Ionisation energy and mean nearest-neighbour distance for a set of single layers that contain chlorine

Calculations with PBEsol, carried out in the unnamed code, give the ionisation energy and mean nearest-neighbour distance of the 14 single layers that contain chlorine listed below.

```
crystal    ionisation energy (eV)  mean nearest-neighbour distance (Å)
CrClO                       5.521                                 2.08
MnNiCl4                     5.945                                 2.40
CuCl2                       6.419                                 2.26
MgNiCl4                     6.716                                 2.39
CdNiCl4                     6.753                                 2.42
MgZnBrCl3                   7.425                                 2.49
LiNbCl6                     7.478                                 2.36
RbNbCl6                     7.600                                 2.49
NaNbCl6                     7.657                                 2.41
ZnCl2                       7.746                                 2.45
MgZnCl4                     7.859                                 2.46
MgCdCl4                     7.874                                 2.53
MgCl2                       8.228                                 2.50
LuYCl6                      8.286                                 2.58
```

LuYCl6 has the largest mean nearest-neighbour distance in the table, 2.58 Å, and CrClO the smallest mean nearest-neighbour distance, 2.08 Å. Where the ionisation energy is higher, the mean nearest-neighbour distance is mostly larger too. An exception to the tendency is found in NaNbCl6 and MgZnBrCl3, where the ionisation energy is higher for NaNbCl6 (7.657 eV versus 7.425 eV) while the mean nearest-neighbour distance of NaNbCl6 is smaller (2.41 Å versus 2.49 Å). Likewise, LiNbCl6 has a higher ionisation energy than MnNiCl4 (7.478 eV versus 5.945 eV), while its mean nearest-neighbour distance is smaller, with 2.36 Å for LiNbCl6 against 2.40 Å for MnNiCl4.